Below are calculated values of the formation energy, band gap, mean nearest-neighbour distance and density for 10 crystals that contain aluminium. The method is LDA, and the program is SIESTA. The volumes here come from LDA. They are usually slightly smaller than measured, which makes the densities slightly too high.

<table>
<tr><th>crystal</th><th>formation energy (eV/atom)</th><th>band gap (eV)</th><th>mean nearest-neighbour distance (Å)</th><th>density (g/cm³)</th></tr>
<tr><td>Al5Cu (P-3m1)</td><td>−0.0016</td><td>0.000</td><td>2.668</td><td>3.7</td></tr>
<tr><td>Zn2Al5Cu3 (Cm)</td><td>−0.0912</td><td>0.000</td><td>2.451</td><td>5.4</td></tr>
<tr><td>AlNiAg2 (F-43m)</td><td>−0.0750</td><td>0.000</td><td>2.639</td><td>8.8</td></tr>
<tr><td>AlBAsN (Pmm2)</td><td>−0.5103</td><td>0.000</td><td>1.810</td><td>4.4</td></tr>
<tr><td>Zr2AlIn2CdNi4 (Amm2)</td><td>−0.2984</td><td>0.000</td><td>2.537</td><td>8.3</td></tr>
<tr><td>AlIn3Se4 (Cm)</td><td>−0.5651</td><td>0.495</td><td>2.563</td><td>5.2</td></tr>
<tr><td>AlSiS (R-3m)</td><td>−0.6540</td><td>0.667</td><td>2.327</td><td>2.3</td></tr>
<tr><td>Al3SbAs2 (Cm)</td><td>−0.3643</td><td>1.052</td><td>2.484</td><td>4.0</td></tr>
<tr><td>Al3Se2S (Cm)</td><td>−0.8137</td><td>1.082</td><td>2.374</td><td>3.2</td></tr>
<tr><td>ZnAl3GaCdO8 (R3m)</td><td>−2.7314</td><td>3.044</td><td>1.929</td><td>5.4</td></tr>
</table>

The formation energy and the band gap tend to move in opposite directions. Where the formation energy is higher, the band gap is mostly smaller. Al3SbAs2 and AlIn3Se4 go against this tendency. The formation energy of Al3SbAs2 is higher, −0.3643 eV/atom against −0.5651 eV/atom. Yet its band gap is larger, 1.052 eV against 0.495 eV.